For 8 oxygen-doped crystals, the distance to the site's neighbours, change in volume per atom and gap between filled and empty levels below were calculated with HSE06 in the unnamed code.

```
crystal,crystal structure,defect,mean distance to neighbours (Å),change in volume (%),gap between filled and empty levels (eV)
AgSbS,Pnma,"O-doped, cell of 24 atoms",2.30,-2.9,0.8
PdS,P4_2/m,"O-doped, cell of 32 atoms",2.18,-2.3,0.9
GaCuSe2,I-42d,"O-doped, cell of 40 atoms",2.33,-1.8,1.3
ScZrAgS4,Imma,"O-doped, cell of 28 atoms",2.35,-1.5,1.5
ZnAg2SiS4,Pc,"O-doped, cell of 32 atoms",2.32,-1.3,2.9
BaCuN,C2/c,"O-doped, cell of 36 atoms",1.88,-0.7,0.0
SiC,zinc blende,"O-doped, cell of 54 atoms",2.00,-0.2,0.4
Zn3N2,Ia-3,"O-doped, cell of 40 atoms",2.21,1.1,0.0
```

Where the gap between filled and empty levels is larger, the distance to the site's neighbours tends to be larger as well. Compare O-doped SiC and O-doped Zn3N2: O-doped SiC has the larger gap between filled and empty levels (0.4 eV, 0.0 eV), but the smaller distance to the site's neighbours (2.00 Å, 2.21 Å).